Density and Poisson's ratio across crystals that contain mercury

The table lists the density and Poisson's ratio of 11 crystals that contain mercury. All values were calculated with SevenNet-l3i5 in SevenNet 0.13.0.

| crystal | density (g/cm³) | Poisson's ratio |
|---|---|---|
| ZnHgTeSe (P3m1) | 6.5 | 0.34 |
| Cu2HgSiTe4 (Pmn2_1) | 6.2 | 0.33 |
| La2HgSnO6 (R-3) | 7.3 | 0.41 |
| Mg4Hg2TeSe5 (P3m1) | 4.8 | 0.34 |
| GaHgSbTe (R3m) | 6.5 | 0.31 |
| SrHg (CsCl type) | 7.4 | 0.27 |
| GaCuHg2S4 (Ama2) | 6.0 | 0.35 |
| Zn4HgTeSe4 (Imm2) | 5.8 | 0.34 |
| HgPbO3 (R32) | 9.9 | 0.41 |
| ZnCdHgSe3 (Imm2) | 6.1 | 0.35 |
| Cd2Hg2SeS3 (P3m1) | 6.0 | 0.37 |

La2HgSnO6 and SrHg have nearly the same density (7.3 g/cm³ and 7.4 g/cm³) but clearly different Poisson's ratio (0.41 and 0.27). Sorting by density leaves the Poisson's ratio scattered without a visible pattern.